For 10 crystals of space group Pn-3m I calculated the formation energy and volume per atom with r2SCAN, using VASP 6.6.1, and collected the results below.

| crystal | formation energy (eV/atom) | volume per atom (Å³) |
|---|---|---|
| Cd3Bi2 | 0.16 | 33.526 |
| Cd3Sb2 | 0.06 | 30.932 |
| Cd3As2 | 0.00 | 26.060 |
| Cd3P2 | 0.07 | 23.833 |
| GeC2N4 | 0.20 | 23.042 |
| Cu3As2 | 0.15 | 17.143 |
| Pd2Si3Ge | -0.12 | 16.538 |
| LiAg3O2 | -0.31 | 14.433 |
| Ni3Cu2PdSn2 | -0.14 | 13.699 |
| Co2Si3Ge | -0.29 | 12.961 |

As a rule, though with exceptions, the volume per atom is larger where the formation energy is higher. Compare GeC2N4 and Cd3Sb2: GeC2N4 has a formation energy of 0.20 eV/atom and Cd3Sb2 one of 0.06 eV/atom, so GeC2N4 has the higher formation energy. Its volume per atom is smaller, though: 23.042 Å³ for GeC2N4, 30.932 Å³ for Cd3Sb2.